Crystals of three elements compared by density of states near the Fermi level and mean nearest-neighbour distance

Calculations with revTPSS in VASP provided the density of states near the Fermi level and mean nearest-neighbour distance of 10 crystals of three elements, which are summarized in the table below. Unlike the other columns, the mean atomic mass is taken from the formula and not from the calculations.

| crystal | structure | mean atomic mass (u) | DOS within 0.2 eV of the Fermi level (states/eV per atom) | mean nearest-neighbour distance (Å) |
|---|---|---|---|---|
| NbNiSi | half-Heusler | 59.9 | 0.87 | 2.432 |
| YNi2Ge2 | I4/mmm | 70.3 | 0.65 | 2.484 |
| AlMoN2 | P-3m1 | 37.7 | 0.29 | 2.060 |
| ZrRuSi | P-62m | 73.5 | 0.45 | 2.568 |
| NbMoN2 | Pmm2 | 54.2 | 0.40 | 2.202 |
| Ag2HgSn | F-43m | 133.8 | 0.41 | 2.969 |
| NbRuN2 | P4/mmm | 55.5 | 0.46 | 2.158 |
| Zn3Ni3Au2 | P-4m2 | 95.8 | 0.37 | 2.597 |
| MgNi3C | Pm-3m | 42.5 | 0.86 | 2.045 |
| PtRhSi | half-Heusler | 108.7 | 0.32 | 2.427 |

In this table, the mean atomic mass and the density of states near the Fermi level show no clear relation to each other.